The table lists 9 crystals that contain zirconium together with their Sommerfeld coefficient and maximum instantaneous d-shell moment, as calculated with PBEsol+DMFT in w2dynamics. Before these calculations, we relaxed all structures with r2SCAN. The calculations assume a paramagnet at 600 K.

```
crystal     structure  Sommerfeld coefficient γ (mJ/(K²·mol of atoms))  max. instantaneous moment of a d shell (μB)
ZrTaCo4Si4       Cmmm                                             1.21                                        1.342
ZrNbN2         P4/mmm                                             1.15                                        1.608
ZrHfTiN3         P3m1                                             0.94                                        1.431
Zr2HfTiN2        Amm2                                             1.30                                        1.503
ZrTaNbRu3        P4mm                                             2.46                                        1.722
ZrTa8Nb           P-1                                             3.79                                        1.740
ZrTi2O           Cmmm                                             1.94                                        1.595
ZrCo2Si2       I4/mmm                                             1.51                                        1.353
ZrTaVSi6           P2                                             0.67                                        1.855
```

Knowing the Sommerfeld coefficient of a crystal in this table tells us little about its maximum instantaneous d-shell moment. ZrTa8Nb comes out on top for Sommerfeld coefficient with 3.79 mJ/(K²·mol of atoms), while ZrTaVSi6 sits at the bottom with 0.67 mJ/(K²·mol of atoms).